This entry records the formation energy, density and mean nearest-neighbour distance of 16 crystals that contain tin. The values came from PET-OMat-S calculations run in UPET 0.3.1.

```
crystal	structure	formation energy (eV/atom)	density (g/cm³)	mean nearest-neighbour distance (Å)
Si2SnC3	I-4m2	0.17	4.77	1.958
MgSnN2	P-4m2	-0.38	4.96	2.103
ZrSnSe4	Cmmm	-0.68	5.23	2.675
Ge7Sn5	P3	0.05	5.26	2.605
AlSnTe2	P4/mmm	-0.19	5.66	3.085
Sn4Te3S	Pm-3m	-0.27	5.95	3.143
Ge2SnAs	Pmm2	0.20	6.38	2.805
CdHgSn2Se2	Pccm	-0.26	6.90	2.864
Al3Ni4Sn	Im-3m	-0.45	6.94	2.565
Cd7Sn	P4/mmm	0.02	7.91	3.196
Cu5AuSn6	C2/m	-0.05	8.39	2.642
InCuAg4Sn2	Pm	0.02	8.78	2.820
NiPdSn2	Pmc2_1	-0.35	9.05	2.619
LaYRu6Sn4	P6/mmm	-0.13	9.06	2.784
Co3Cu3Sn2	R-3m	0.10	9.13	2.558
InAuPdSn	F-43m	-0.08	10.81	2.992
```

No clear tendency linked the formation energy to the density among these crystals.